# Density and transverse speed of sound of crystals that contain gallium

Table of density and transverse speed of sound for 10 crystals that contain gallium. The calculations were done in SIESTA 5.4.2 with PW91.

| crystal | structure | density (g/cm³) | transverse speed of sound (km/s) |
|---|---|---|---|
| CaGa2Se4 | I-4 | 4.317 | 1.74 |
| Ga2Pt | antifluorite | 10.115 | 1.38 |
| GaAlN2 | P3m1 | 4.587 | 4.87 |
| SrGa2 | P6/mmm | 4.755 | 2.56 |
| GaH2F | P4/mmm | 3.137 | 3.52 |
| LaGa2 | P6/mmm | 6.348 | 2.84 |
| GaBP2 | R3m | 3.608 | 4.51 |
| AlGaAg2Te4 | I-4 | 5.340 | 1.75 |
| LuGaIn2 | P4/mmm | 8.669 | 1.69 |
| GaAlSb2 | P3m1 | 4.655 | 2.45 |

In most cases the crystal with the higher density has the lower transverse speed of sound. Compare LaGa2 with CaGa2Se4: density is 6.348 g/cm³ and 4.317 g/cm³, transverse speed of sound is 2.84 km/s and 1.74 km/s. So LaGa2 has the higher density but the higher transverse speed of sound. The transverse speed of sound of GaAlN2 is highest in the table at 4.87 km/s, while that of Ga2Pt is lowest at 1.38 km/s. For GaAlN2 and GaAlSb2 the density is close, 4.587 g/cm³ against 4.655 g/cm³. The transverse speed of sound is not: 4.87 km/s against 2.45 km/s.